Gallium vacancies: outward shift of the neighbours, maximum shift of a host atom and maximum gap near the Fermi level

Tabulated are calculated outward shift of the neighbours, maximum shift of a host atom and maximum gap near the Fermi level (PBEsol, GPAW) for 9 gallium vacancies.

```
crystal      crystal structure                                      defect  mean outward shift of neighbours (Å)  max. shift of a host atom (Å)  max. gap near the Fermi level (eV)
AlGa5Sb2As4                 Cm  Ga vacancy (site 4 of 5), cell of 23 atoms                                 -0.18                          0.214                                0.28
Al2GaAs3                    Cc                Ga vacancy, cell of 35 atoms                                 -0.22                          0.296                                1.19
GaAlAs2                    R3m                Ga vacancy, cell of 27 atoms                                 -0.28                          0.294                                0.82
AlGa2As3                Cmc2_1  Ga vacancy (site 1 of 2), cell of 23 atoms                                 -0.21                          0.255                                0.64
Ga3AlAs4                  Amm2  Ga vacancy (site 1 of 2), cell of 31 atoms                                 -0.26                          0.278                                0.49
AlGaInAs3                 Imm2                Ga vacancy, cell of 29 atoms                                 -0.29                          0.372                                0.50
AlGa5As6                    Pm  Ga vacancy (site 1 of 5), cell of 23 atoms                                 -0.22                          0.296                                0.50
GaP                       R-3m                Ga vacancy, cell of 27 atoms                                 -0.03                          0.529                                0.25
AlGa4As5                   R3m  Ga vacancy (site 4 of 4), cell of 39 atoms                                 -0.24                          0.307                                0.39
```

The maximum shift of a host atom is largest for the Ga vacancy in GaP, at 0.529 Å, and smallest for the Ga vacancy in AlGa5Sb2As4, at 0.214 Å. Sorting by maximum gap near the Fermi level reveals no consistent pattern in the maximum shift of a host atom.